### Computed volume per atom, density and refractive index of selected crystals of space group Amm2

This table collects calculated volume per atom, density and refractive index for 7 crystals of space group Amm2. All values come from PBEsol calculations carried out in VASP 6.6.1.

| crystal | volume per atom (Å³) | density (g/cm³) | long-wavelength refractive index |
|---|---|---|---|
| ZnSiO3 | 13.057 | 3.6 | 1.7 |
| Ba2ZrTiO6 | 13.927 | 6.1 | 2.3 |
| Mg2Zn2SeS3 | 21.654 | 3.4 | 2.3 |
| Zr3HfO8 | 11.020 | 7.3 | 2.3 |
| ZrGePb2O6 | 13.479 | 8.3 | 2.4 |
| TiSnPb2O6 | 13.103 | 8.6 | 2.6 |
| HfTiPb2O6 | 13.230 | 9.2 | 2.6 |

Crystals with a higher refractive index tend to have a higher density as well, although the relation is not strict. One exception is Mg2Zn2SeS3: its refractive index of 2.3 is higher than the 1.7 of ZnSiO3, but its density, 3.4 g/cm³, is lower than that of ZnSiO3, 3.6 g/cm³. In this table the highest density belongs to HfTiPb2O6 (9.2 g/cm³) and the lowest to Mg2Zn2SeS3 (3.4 g/cm³).